For 9 crystals with the rock-salt structure, the bulk modulus, volume per atom and maximum zone-centre phonon frequency without LO shift were calculated with optB88-vdW using CP2K 2026.2, and the results are collected in the following table.

```
crystal,bulk modulus (GPa),volume per atom (Å³),"max. phonon at Γ, no LO shift (cm⁻¹)"
TaC,324.9,11.15,540
VC,304.2,9.05,530
NbC,297.6,11.45,503
TiC,254.2,10.21,504
HfC,241.3,12.51,408
TaP,180.7,16.31,251
TaSi,158.6,17.17,346
AlP,96.7,16.47,191
PdTe,89.3,22.77,133
```

- Of all the entries, PdTe shows the lowest bulk modulus and TaC the highest, with values of 89.3 GPa and 324.9 GPa respectively.
- In general, the maximum zone-centre phonon frequency without LO shift is higher where the bulk modulus is higher, with some exceptions.
- A case that does not fit is that of NbC and TiC. The bulk modulus is 297.6 GPa for NbC and 254.2 GPa for TiC, and the maximum zone-centre phonon frequency without LO shift is 503 cm⁻¹ and 504 cm⁻¹, so the crystal with the higher bulk modulus here has the lower maximum zone-centre phonon frequency without LO shift.